## Formation energy and band gap of crystals that contain scandium

The formation energy and band gap of 8 crystals that contain scandium were calculated with PBE in SIESTA, and the results are collected in the following table.

```
crystal,structure,formation energy (eV/atom),band gap (eV)
Sc2CuPbO6,P-6m2,-2.0355,0.0
ScHF,half-Heusler,-1.9105,0.0
Sc2Hf2InN5,R-3m,-1.7078,0.5
Sc4AlGaN6,Pmmm,-1.6244,0.7
Sc4GaB2N7,Cm,-1.2792,1.0
ScAl2InN4,Pmm2,-1.1366,1.3
La3ScIn2,P-3m1,-0.3212,0.0
Sc2Cu3Ru3C2,P-4m2,-0.0983,0.0
```

For the crystals that contain nitrogen, 4 in number, the band gap averages 0.9 eV. The others average 0.0 eV. Formation energy and band gap do not appear to be related in any clear way here.

With PBE, calculated band gaps are usually smaller than the measured values.